Here are 8 point defects in crystals that contain silicon. The gap between filled and empty levels and defect formation energy in each row come from PBE calculations run in VASP.

| crystal | crystal structure | defect | gap between filled and empty levels (eV) | defect formation energy (eV) |
|---|---|---|---|---|
| Si5Ge7 | Cm | Ge vacancy (site 7 of 7), cell of 35 atoms | 0.00 | 3.329 |
| SiGe | Pmc2_1 | Si vacancy (next to 3 Ge and 1 Si), cell of 23 atoms | 0.00 | 2.656 |
| SiGe3 | C2/m | Si interstitial, cell of 33 atoms | 0.00 | 3.133 |
| Si3Sn | P-4m2 | Si-on-Sn antisite, cell of 32 atoms | 0.27 | 0.164 |
| SiGe4 | C2/m | Si-on-Ge antisite (site 3 of 4), cell of 30 atoms | 0.29 | 0.056 |
| Si3Ge2 | R3m | Si-on-Ge antisite (next to 4 Ge), cell of 40 atoms | 0.47 | 0.059 |
| Si2Ge | C2/m | Ge-on-Si antisite (site 4 of 4), cell of 24 atoms | 0.52 | 0.059 |
| SiGe5N8 | Pm | Si-on-Ge antisite (site 1 of 5), cell of 42 atoms | 2.29 | −2.316 |

Crystals with a higher defect formation energy mostly have a smaller gap between filled and empty levels. The Ge-on-Si antisite in Si2Ge and the Si-on-Ge antisite in SiGe4 go against this. The Ge-on-Si antisite in Si2Ge has the higher defect formation energy, 0.059 eV to 0.056 eV, while its gap between filled and empty levels of 0.52 eV is larger than the 0.29 eV of the Si-on-Ge antisite in SiGe4.